Table lists 9 crystals of space group P2/m with band gaps, calculated with revPBE in GPAW. Structures relaxed beforehand with PBEsol. Mean atomic mass: taken from the formula, not computed.

```
crystal,mean atomic mass (u),band gap (eV)
TaNb2Re,138.24,0.00
TaNbMo2,116.44,0.00
Hf2TaNbC4,84.86,0.00
Al2CuPt,78.15,0.00
NaLaCd4P4,73.54,0.97
Hf3SiO8,57.63,3.10
TaNbO5,50.55,2.43
AlInCu2O4,41.61,1.12
SiGe3O8,31.16,2.28
```

Crystals with a higher mean atomic mass mostly have a smaller band gap. Hf3SiO8 vs AlInCu2O4: the mean atomic mass of Hf3SiO8 is higher (57.63 u vs 41.61 u), its band gap larger (3.10 eV vs 1.12 eV). Contrary to the trend. Crystals that contain oxygen: 4, mean band gap 2.23 eV. All others: mean 0.19 eV.

Band gaps calculated with revPBE are usually smaller than measured ones.